### Crystals of space group P3m1 and their calculated minimum direct gaps

The table below lists the minimum direct gaps of 15 crystals of space group P3m1, as calculated with LDA in PySCF 2.15.1. All structures entered the calculations in the form obtained from an earlier relaxation with r2SCAN. The mean atomic mass is given for reference. It is determined by the formula rather than by the calculations.

| crystal | mean atomic mass (u) | minimum direct gap (eV) |
|---|---|---|
| CdPbTe2 | 143.70 | 1.206 |
| CdPbS2 | 95.93 | 1.675 |
| Zn2TeSe | 84.33 | 0.333 |
| AlGaTlP3 | 65.67 | 0.341 |
| Mg2TeSe | 63.80 | 1.472 |
| AlIn2P3 | 58.26 | 0.959 |
| Si3Ge5 | 55.93 | 0.349 |
| Hf2Si3C5 | 50.13 | 1.382 |
| YScInN3 | 48.45 | 1.904 |
| YScGaN3 | 40.93 | 1.687 |
| GaAlP2 | 39.66 | 1.435 |
| AlGaBP3 | 33.41 | 1.023 |
| InB2PN2 | 32.57 | 0.453 |
| Si11Ge | 31.80 | 0.870 |
| GaB2PN2 | 25.06 | 1.339 |

The largest minimum direct gap in the table belongs to YScInN3 (1.904 eV), the smallest to Zn2TeSe (0.333 eV). No clear tendency links the mean atomic mass with the minimum direct gap in this set of crystals.